### Calculated lattice parameters a for crystals of space group F-43m that contain selenium

Collected here are 7 crystals of space group F-43m that contain selenium together with their lattice parameters a, as calculated in UPET with PET-OMAD-S. Unlike the other columns, the mean atomic mass is not calculated but taken from the chemical formula.

```
crystal,mean atomic mass (u),a (Å)
MgIn4CdSe8,87.7,11.3344
LiIn5Se8,86.6,11.2859
Ta4InTe4Se4,128.1,10.9969
In5AuSe8,100.2,11.3242
Cd8Te6SeS,111.0,12.7215
In5AgSe8,93.8,11.3404
In5CuSe8,90.7,11.1935
```

The lattice parameter a does not follow the mean atomic mass in any clear way here. In In5CuSe8 11.1935 Å, In5AgSe8 11.3404 Å, In5AuSe8 11.3242 Å, the steps down the group do not move the lattice parameter a consistently one way. The lattice parameter a ranges from 10.9969 Å for Ta4InTe4Se4 up to 12.7215 Å for Cd8Te6SeS.